# Table of density, lattice parameter a and formation energy for crystals of the CsCl type

The following table collects the calculated density, lattice parameter a and formation energy of 8 crystals of the CsCl type. The calculations were carried out in VASP at the AM05 level. Unlike the other columns, the mean atomic mass is obtained from the formula and not from calculation.

| crystal | density (g/cm³) | a (Å) | formation energy (eV/atom) | mean atomic mass (u) |
|---|---|---|---|---|
| TiPt | 13.1 | 3.1354 | −0.77 | 121.47 |
| NbMo | 9.7 | 3.1900 | −0.13 | 94.43 |
| TiPd | 8.4 | 3.1296 | −0.46 | 77.14 |
| AlRu | 8.1 | 2.9739 | −0.62 | 64.03 |
| MnNi | 8.0 | 2.8670 | 0.05 | 56.82 |
| TiNi | 6.8 | 2.9680 | −0.36 | 53.28 |
| TiZn | 6.3 | 3.1014 | −0.21 | 56.62 |
| LiCu | 4.7 | 2.9148 | 0.11 | 35.24 |

Of all crystals listed, NbMo has the largest lattice parameter a (3.1900 Å) and MnNi the smallest (2.8670 Å). Crystals with a larger lattice parameter a tend to have a higher mean atomic mass as well. Of TiNi and MnNi, it is TiNi that has the larger lattice parameter a (2.9680 Å, against 2.8670 Å for MnNi). Its mean atomic mass, however, is lower: 53.28 u against 56.82 u.